### Mean nearest-neighbour distance and formation energy of crystals of three elements

The table lists the mean nearest-neighbour distance and formation energy of 16 crystals of three elements, calculated with r2SCAN in VASP 6.6.1.

```
crystal             mean nearest-neighbour distance (Å)  formation energy (eV/atom)
TiSnO4 (Pnc2)                                      1.92                       -2.61
Ca3GaO (Pm-3m)                                     2.59                       -1.52
CdHgO2 (R-3m)                                      2.08                       -0.84
ZnPbSe2 (I4/mcm)                                   2.69                       -0.60
Co3PtSi4 (R3)                                      2.34                       -0.41
Ni7Si2Ge2 (P3m1)                                   2.31                       -0.32
Pd3Pt5Mo4 (C2)                                     2.72                       -0.30
In5Sb2P3 (Cm)                                      2.61                       -0.28
Ti3Be2Ga (P-3m1)                                   2.57                       -0.23
MoSiGe (P3_212)                                    2.60                       -0.21
Ag3Pd3Sn2 (P-6m2)                                  2.86                       -0.21
Co3NiGe2 (Pm)                                      2.36                       -0.09
TaVC2 (P-6)                                        2.07                       -0.09
Ge2SnN4 (Pm)                                       1.87                       -0.01
TaW4Mo3 (Pm)                                       2.61                        0.08
PtSeS (I2_12_12_1)                                 2.33                        0.11
```

The formation energy ranges from -2.61 eV/atom for TiSnO4 to 0.11 eV/atom for PtSeS. No clear trend links the formation energy to the mean nearest-neighbour distance across these crystals.